We calculated the band gap and lattice parameter a of 14 crystals of space group Imma with AM05, using SIESTA, and collect the results here. AM05 tends to underestimate band gaps compared with measurements.

\begin{tabular}{lrr}
\hline
crystal & band gap (eV) & a (Å) \\
\hline
SrHfO3 & 3.92 & 5.77 \\
LaAlO3 & 3.64 & 5.35 \\
MgZnSiO4 & 3.13 & 5.72 \\
Mg2SnO4 & 2.40 & 6.11 \\
AlGaH6 & 0.89 & 6.53 \\
MgZnSnO4 & 0.86 & 6.12 \\
BaPbO3 & 0.18 & 6.08 \\
TiSnS4 & 0.00 & 6.88 \\
ZrAlAg & 0.00 & 5.35 \\
ZrAlPd & 0.00 & 5.27 \\
BaYO3 & 0.00 & 6.12 \\
ZrAlCu & 0.00 & 5.08 \\
ZrAlAu & 0.00 & 5.29 \\
Ca3SiO & 0.00 & 6.61 \\
\hline
\end{tabular}

The lattice parameter a is largest for TiSnS4, with 6.88 Å, and smallest for ZrAlCu, with 5.08 Å. Knowing the lattice parameter a of a crystal here tells you little about its band gap. Along ZrAlCu 5.08 Å, ZrAlAg 5.35 Å, ZrAlAu 5.29 Å, where one element moves down its group, the lattice parameter a shows no steady trend. The 4 crystals that contain zirconium have a mean lattice parameter a of 5.25 Å, and the others one of 6.13 Å.